We calculated the elastic constant C33, elastic constant C44, band gap and transverse speed of sound of 6 crystals of space group I-42m that contain oxygen with PBE. The runs were done in VASP. The table below collects the results.

```
crystal,C33 (GPa),C44 (GPa),band gap (eV),transverse speed of sound (km/s)
Be3CdO4,202.9,101,3.007,4.085
ZnBe3O4,256.0,143,4.307,5.160
Cs3NbO8,30.6,8,2.851,1.522
Zr2GeSnO8,267.0,35,2.280,3.180
MgBe3O4,232.7,142,5.686,5.813
Be3HgO4,210.7,88,1.619,3.374
```

A higher transverse speed of sound usually goes with a larger band gap in this set. The trend does not hold for Be3HgO4 and Cs3NbO8. Be3HgO4 has a transverse speed of sound of 3.374 km/s, which is higher than the 1.522 km/s of Cs3NbO8. Its band gap of 1.619 eV is still smaller than the 2.851 eV of Cs3NbO8.